The table lists the surface energy and band gap of 12 films that contain antimony. All values were calculated with PBE in Quantum ESPRESSO 7.5.

| crystal | crystal structure | film | surface energy (J/m²) | band gap (eV) |
|---|---|---|---|---|
| AlNi2Sb(100) | Pmn2_1 | 5.8 Å | 1.18 | 0.00 |
| InCuAuSb(11-20) | P3m1 | 8.6 Å | 0.66 | 0.00 |
| Ni3Sn2Sb2(001) | C2/m | 5.2 Å | 0.60 | 0.00 |
| Na2La2Sb2O(100) | Imm2 | 11.7 Å | 0.55 | 0.00 |
| Al3GaSb3As(11-20) | R3m | 8.6 Å | 0.50 | 0.83 |
| Al2In3SbAs4(11-20) | R3m | 6.5 Å | 0.48 | 0.44 |
| Ga5Sb4As(100) | Imm2 | 8.7 Å | 0.45 | 0.62 |
| Al2InSb3(11-20) | P3m1 | 4.5 Å | 0.38 | 1.33 |
| Ga5Sb3As2(11-20) | R3m | 4.3 Å | 0.35 | 1.11 |
| InAlSb2(11-20) | R3m | 4.5 Å | 0.35 | 1.21 |
| In2SbAs(11-20) | P3m1 | 9.0 Å | 0.30 | 0.87 |
| NaSb(001) | P2_1/c | 16.7 Å | 0.18 | 0.68 |

The surface energy is highest for AlNi2Sb(100), at 1.18 J/m². It is lowest for NaSb(001), at 0.18 J/m². In most cases, a larger band gap goes with a lower surface energy. There may be exceptions. Al2InSb3(11-20) does not fit the trend when compared with NaSb(001). It has the larger band gap of the two (1.33 eV and 0.68 eV). However, its surface energy is higher (0.38 J/m² and 0.18 J/m²).